The table lists the maximum gap near the Fermi level and pair interaction energy of 10 point defects in crystals that contain oxygen, calculated with r2SCAN in the unnamed plane-wave code.

| crystal | crystal structure | defect | max. gap near the Fermi level (eV) | pair interaction energy, negative for attraction (eV) |
|---|---|---|---|---|
| GaAgO2 | R-3m | far pair of Al dopants, cell of 52 atoms | 1.2 | −0.004 |
| Y2O3 | C2/m | close pair of Cl dopants, cell of 30 atoms | 3.6 | 0.061 |
| LiC2O2 | C2/m | far pair of P dopants, cell of 50 atoms | 2.0 | −2.475 |
| BeO | wurtzite | close pair of P dopants, cell of 32 atoms | 3.1 | −4.682 |
| BaO2 | I4/mmm | middle pair of B dopants, cell of 24 atoms | 2.4 | −0.734 |
| CuScO2 | P6_3/mmc | far pair of P dopants, cell of 32 atoms | 1.2 | 0.227 |
| BiVO4 | I4_1/a | middle pair of Cl dopants, cell of 24 atoms | 1.5 | −0.073 |
| Y3TaO7 | Cmcm | far pair of La dopants, cell of 44 atoms | 4.2 | −0.031 |
| ZrTiPb2O6 | P4mm | middle pair of Cl dopants, cell of 30 atoms | 2.5 | −1.285 |
| Ca2Ta2O7 | Fd-3m | middle pair of S dopants, cell of 44 atoms | 1.8 | −2.236 |

Across the table, the maximum gap near the Fermi level gave no clear indication of the pair interaction energy.